Table of lattice parameter c and minimum direct gap for crystals of space group I222 that contain sulfur

For 6 crystals of space group I222 that contain sulfur, the lattice parameter c and minimum direct gap were calculated with r2SCAN in VASP. The results are listed in the table below.

\begin{tabular}{lrr}
\hline
crystal & c (Å) & minimum direct gap (eV) \\
\hline
Na4ZnCdS4 & 10.908 & 2.64 \\
CaAu2SiS4 & 8.750 & 2.38 \\
Au2SiPbS4 & 8.599 & 1.58 \\
BaAg2SnS4 & 8.191 & 1.29 \\
SrAu2SiS4 & 8.140 & 2.09 \\
GaInS2 & 7.737 & 0.35 \\
\hline
\end{tabular}

Na4ZnCdS4 has the largest lattice parameter c in the table (10.908 Å). The smallest lattice parameter c is found for GaInS2 (7.737 Å). Sorted by minimum direct gap, the crystals fall roughly into the same order by lattice parameter c. A larger minimum direct gap usually comes with a larger lattice parameter c. SrAu2SiS4 and Au2SiPbS4 run against this tendency. Although the minimum direct gap of SrAu2SiS4 is larger, 2.09 eV as against 1.58 eV, its lattice parameter c (8.140 Å) is smaller than that of Au2SiPbS4 (8.599 Å).

Such calculations leave open whether all these crystals can be made. Several of them exist only on paper.